### Young's modulus and lattice parameter b for crystals of space group Immm that contain indium

Here is what I got for 10 crystals of space group Immm that contain indium. The table lists their Young's modulus and lattice parameter b, all calculated with PET-MAD-S 1.6 in UPET.

```
crystal     Young's modulus (GPa)  b (Å)
InAs                        79.40   4.02
Ga2InN3                    300.40   4.42
Sc6InN7                    359.72   4.51
AlIn2N3                    307.11   4.52
Sc3In2N5                   309.75   4.57
Y2InN3                     246.80   4.86
Ba3Al2In2                   38.98   5.11
GaIn2S3                     67.52   5.57
GaIn2Se3                    58.39   5.79
GaIn2Te2Se                  55.39   6.08
```

As a rough trend, the entries with a larger lattice parameter b have a lower Young's modulus. It doesn't hold for every pair. For Sc3In2N5 I get a lattice parameter b of 4.57 Å and a Young's modulus of 309.75 GPa, for InAs a lattice parameter b of 4.02 Å and a Young's modulus of 79.40 GPa, so Sc3In2N5 has the larger lattice parameter b but its Young's modulus is higher. Likewise, GaIn2Se3 has a larger lattice parameter b than Ba3Al2In2 (5.79 Å compared with 5.11 Å), and still its Young's modulus is higher, at 58.39 GPa compared with 38.98 GPa.